Here we collect the transverse speed of sound, Young's modulus and elastic constant C12 of 11 crystals that contain oxygen. The values come from calculations with SevenNet-l3i5, run in SevenNet.

| crystal | structure | transverse speed of sound (km/s) | Young's modulus (GPa) | C12 (GPa) |
|---|---|---|---|---|
| CsLiCrO4 | F-43m | 1.8 | 25 | 23.7 |
| La5YO9 | P3m1 | 2.1 | 78 | 122.0 |
| GeO2 | P3_221 | 2.5 | 64 | 21.3 |
| SnS2O6 | Pa-3 | 2.6 | 59 | 34.5 |
| Mn2ZnCdO4 | P4/mmm | 2.7 | 123 | 131.7 |
| Mg4SiSnO8 | P3m1 | 2.9 | 85 | 80.4 |
| ZrTiPb2O6 | P4/mmm | 3.2 | 202 | 126.0 |
| MgZnO2 | P3m1 | 3.2 | 115 | 102.9 |
| Ba2TiTaO6 | P4/mmm | 3.5 | 223 | 99.7 |
| Ti6NO | P-31c | 3.7 | 170 | 99.0 |
| Y2AlGaO6 | P-6m2 | 3.8 | 188 | 114.5 |

The transverse speed of sound ranges from 1.8 km/s for CsLiCrO4 to 3.8 km/s for Y2AlGaO6. The transverse speed of sound and the Young's modulus tend to rise together. A higher transverse speed of sound usually goes with a higher Young's modulus. An exception is SnS2O6. Its transverse speed of sound of 2.6 km/s is higher than the 2.1 km/s of La5YO9. Its Young's modulus of 59 GPa is lower than the 78 GPa of La5YO9. Crystals that contain titanium number 3. On average their transverse speed of sound is 3.5 km/s, against 2.7 km/s for the others.